Crystals of space group P6/mmm compared by densities

Take 16 crystals of space group P6/mmm. Their densities, as listed below, were obtained from revPBE calculations in the unnamed plane-wave code. One column is different. The mean atomic mass comes from the formula, not from the calculations. revPBE usually gives volumes slightly larger than measured. So its densities come out slightly too low.

<table>
<tr><th>crystal</th><th>mean atomic mass (u)</th><th>density (g/cm³)</th></tr>
<tr><td>Nb</td><td>92.9</td><td>8.23</td></tr>
<tr><td>Ca</td><td>40.1</td><td>1.50</td></tr>
<tr><td>Ga</td><td>69.7</td><td>5.84</td></tr>
<tr><td>Ta</td><td>180.9</td><td>15.90</td></tr>
<tr><td>Zn</td><td>65.4</td><td>6.73</td></tr>
<tr><td>Ge</td><td>72.6</td><td>6.11</td></tr>
<tr><td>K</td><td>39.1</td><td>0.81</td></tr>
<tr><td>Co</td><td>58.9</td><td>9.10</td></tr>
<tr><td>Sb</td><td>121.8</td><td>7.20</td></tr>
<tr><td>Zr</td><td>91.2</td><td>6.44</td></tr>
<tr><td>Na</td><td>23.0</td><td>0.96</td></tr>
<tr><td>V</td><td>50.9</td><td>6.08</td></tr>
<tr><td>Lu</td><td>175.0</td><td>9.65</td></tr>
<tr><td>Se</td><td>79.0</td><td>6.00</td></tr>
<tr><td>B</td><td>10.8</td><td>2.65</td></tr>
<tr><td>Mg</td><td>24.3</td><td>1.69</td></tr>
</table>

Now compare the density with the mean atomic mass. Crystals whose density is higher mostly have a higher mean atomic mass too. This is a tendency, not a strict rule. Not every pair follows this. For Co, the density is 9.10 g/cm³, above the 6.44 g/cm³ of Zr. But the mean atomic mass of Co is 58.9 u, which is lower than the 91.2 u of Zr. Zr is the less dense of the two. This is despite its heavier atoms. The whole reason is volume: 23.53 Å³ per atom for Zr, 10.76 Å³ for Co. Density is mean atomic mass over volume per atom. Ta has the highest density here, 15.90 g/cm³. K has the lowest, 0.81 g/cm³.